Films that contain calcium compared by mean nearest-neighbour distance and surface energy

This table summarises the mean nearest-neighbour distance and surface energy of 13 films that contain calcium. The values are not measured but were calculated with PET-MAD-S 1.6 in UPET 0.3.1.

| crystal | crystal structure | film | mean nearest-neighbour distance (Å) | surface energy (J/m²) |
|---|---|---|---|---|
| Ca2PI(11-20) | R-3m | 8.6 Å | 2.87 | 0.771 |
| CaAg(010) | Cmcm | 17.1 Å | 3.00 | 0.546 |
| CaCuP(11-20) | P6_3/mmc | 6.0 Å | 2.45 | 1.315 |
| CaSi(001) | Cmcm | 13.5 Å | 2.74 | 0.910 |
| Ca2P(10-11) | R-3m | 7.1 Å | 2.76 | 0.643 |
| Ca3Ag3AsP2(10-10) | P-62m | 6.0 Å | 2.67 | 1.092 |
| CaCdAu2(110) | Heusler | 7.3 Å | 2.93 | 0.707 |
| CaAl2Si2(11-20) | P-3m1 | 8.3 Å | 2.58 | 1.041 |
| SrCa2F6(100) | I4/mmm | 5.9 Å | 2.34 | 0.740 |
| CaPbF4(010) | P2_1/m | 5.6 Å | 2.29 | 0.581 |
| CaZnO2(11-20) | R-3m | 6.4 Å | 2.08 | 1.368 |
| Ca4ZnO5(110) | I4/m | 21.1 Å | 2.22 | 1.263 |
| CaI2(001) | Pnnm | 6.8 Å | 3.03 | 0.337 |

In general, the mean nearest-neighbour distance decreases as the surface energy increases, although the correspondence is not strict. One departure concerns CaSi(001) and CaPbF4(010). With a surface energy of 0.910 J/m², CaSi(001) exceeds CaPbF4(010) (0.581 J/m²), while its mean nearest-neighbour distance, at 2.74 Å, is larger than that of CaPbF4(010), at 2.29 Å. The mean nearest-neighbour distance ranges from 2.08 Å for CaZnO2(11-20) to 3.03 Å for CaI2(001).